Results for crystals that contain iodine: formation energy and mean nearest-neighbour distance

Each row of the table is one of 11 crystals that contain iodine. The columns give the formation energy and mean nearest-neighbour distance. All entries were obtained with rVV10 in the unnamed code.

| crystal | structure | formation energy (eV/atom) | mean nearest-neighbour distance (Å) |
|---|---|---|---|
| BaI2 | R-3m | −2.105 | 3.474 |
| Tl2ICl | Amm2 | −0.988 | 3.162 |
| Ge3SnI8 | R-3m | −0.755 | 3.081 |
| ScPbPI2 | P-6m2 | −0.680 | 2.978 |
| Ga2BiI | P3m1 | −0.158 | 2.816 |
| Ga2SbI | P3m1 | −0.202 | 2.802 |
| TiCrI6 | R3 | −0.959 | 2.781 |
| Al2AsI | Cm | −0.314 | 2.571 |
| SiSI2 | C2/m | −0.243 | 2.442 |
| H2C6S2I2O | P-1 | −0.034 | 1.439 |
| GeH9C3I | P2_1/m | −0.246 | 1.269 |

The mean nearest-neighbour distance ranges from 1.269 Å for GeH9C3I to 3.474 Å for BaI2. Where the formation energy is higher, the mean nearest-neighbour distance is mostly smaller.

Ga2BiI does not fit this pattern when set beside Al2AsI. Its formation energy is higher, −0.158 eV/atom against −0.314 eV/atom. Its mean nearest-neighbour distance is larger, 2.816 Å against 2.571 Å. Compare SiSI2 with GeH9C3I. Their formation energies nearly match, −0.243 eV/atom against −0.246 eV/atom. Their mean nearest-neighbour distances, 2.442 Å and 1.269 Å, are clearly apart.